**Crystals of space group R-3m that contain sulfur: net spin moment per atom, volume per atom and band gap**

For 6 crystals of space group R-3m that contain sulfur, the net spin moment per atom, volume per atom and band gap were calculated at the PBEsol level using GPAW 26.7.0. The results are collected in the following table.

| crystal | net moment per atom (μB) | volume per atom (Å³) | band gap (eV) |
|---|---|---|---|
| Co3Ge2S2 | 0.06 | 13.2 | 0.00 |
| Co3Sn2S2 | 0.13 | 15.0 | 0.00 |
| Co3PtSiS2 | 0.36 | 13.1 | 0.00 |
| Ta8NiC4S8 | 0.04 | 14.7 | 0.00 |
| InCo3BiS2 | 0.12 | 15.6 | 0.00 |
| Co3Pb2S2 | 0.13 | 16.1 | 0.00 |

Of all entries, Co3Pb2S2 has the largest volume per atom (16.1 Å³) and Co3PtSiS2 the smallest (13.1 Å³). The volume per atom and the net spin moment per atom show no clear relation in this table. Consider Co3Ge2S2 13.2 Å³, Co3Sn2S2 15.0 Å³, Co3Pb2S2 16.1 Å³. Only one element is exchanged, each time for the next one down the group, and the volume per atom rises every time. Although the volume per atom of Co3Ge2S2 (13.2 Å³) nearly equals that of Co3PtSiS2 (13.1 Å³), the net spin moment per atom differs clearly, 0.06 μB for Co3Ge2S2 and 0.36 μB for Co3PtSiS2. Whether every crystal in the list can be made is not decided by such calculations. Some of them are purely hypothetical.